Using VASP with r2SCAN, we obtained the defect formation energy and outward shift of the neighbours of 8 point defects in crystals that contain gold, listed in the table below.

| crystal | crystal structure | defect | defect formation energy (eV) | mean outward shift of neighbours (Å) |
|---|---|---|---|---|
| Ga2InAu2 | P6_3/mmc | Au-on-Ga antisite, cell of 30 atoms | 0.596 | 0.16 |
| In2Ag9Au | P4/mmm | In-on-Ag antisite (site 2 of 4), cell of 24 atoms | 0.245 | 0.03 |
| RbIn6Au4 | P-6m2 | Au-on-In antisite (4-fold site), cell of 33 atoms | 0.397 | 0.06 |
| Mg2Au3 | P-3m1 | Mg vacancy, cell of 29 atoms | 1.905 | -0.05 |
| Zr3Au | Pm-3n | Au vacancy, cell of 31 atoms | 2.910 | 0.04 |
| Li2CdAu | Heusler | Cd vacancy, cell of 31 atoms | 0.517 | -0.21 |
| NaAu2 | cubic Laves | Au vacancy, cell of 23 atoms | 0.422 | -0.06 |
| CuAu3 | Cu3Au type | Au vacancy, cell of 31 atoms | 0.637 | -0.06 |

Knowing the defect formation energy of a crystal here says little about its outward shift of the neighbours. At the top of the outward shift of the neighbours range stands the Au-on-Ga antisite in Ga2InAu2 with 0.16 Å. At the bottom stands the Cd vacancy in Li2CdAu with -0.21 Å.